Calculated effective hole mass and minimum direct gap for crystals that contain lead

Listed here are 9 crystals that contain lead with their effective hole mass and minimum direct gap, as calculated with AM05 in SIESTA 5.4.2. Before these calculations I relaxed the crystal structures with a different method, PBEsol.

```
crystal     structure  hole mass (mₑ)  minimum direct gap (eV)
TiSn2Pb3O9         Pm            0.84                     1.79
BaZr2PbO6        Amm2            1.59                     3.70
TiSnPb2O6      P4/mmm            0.47                     1.83
SrSn2PbO6       I-42m            1.36                     1.83
HfTiPb2O6      P4/mmm            0.43                     1.65
SrZr2PbO6       I-42m            1.72                     3.41
ZrTiPb2O6       Fm-3m            0.44                     2.45
ZrTiPb2O6      P4/mmm            0.43                     1.66
ZrTiPb2O6         R3m            0.62                     2.74
```

A larger effective hole mass mostly goes with a larger minimum direct gap in this table. The minimum direct gap of TiSn2Pb3O9 is smaller than that of ZrTiPb2O6 (Fm-3m) (1.79 eV against 2.45 eV), even though TiSn2Pb3O9 has the larger effective hole mass (0.84 mₑ against 0.44 mₑ). I compared the 6 crystals that contain titanium with the remainder. Their mean effective hole mass is 0.54 mₑ, that of the others 1.56 mₑ.

Calculations of this kind do not show whether all of these crystals can be made, and some of them exist only on paper.